Calculated with r2SCAN in VASP: cohesive energies of 8 crystals that contain gallium. All crystals were relaxed with HSE06 first. The formula alone gives the mean atomic mass. It is not an output of the calculations.

```
crystal,mean atomic mass (u),cohesive energy (eV/atom)
GaSb (zinc blende),96,2.915
GaCuS2 (R-3m),49,3.631
GaAgO2 (R-3m),52,4.241
GaCuO2 (R-3m),41,4.583
Ga2SbP (P-4m2),73,3.197
GaCdAsS (R3m),72,3.051
GaP (zinc blende),50,3.637
AgGaS2 (P3m1),60,3.386
```

The cohesive energy ranges from 2.915 eV/atom for GaSb to 4.583 eV/atom for GaCuO2. Cohesive energy and mean atomic mass tend to move in opposite directions. A higher cohesive energy usually comes with a lower mean atomic mass. The tendency does not always hold. For GaAgO2, the cohesive energy is higher than for GaCuS2 (4.241 eV/atom against 3.631 eV/atom), and still its mean atomic mass is higher (52 u against 49 u).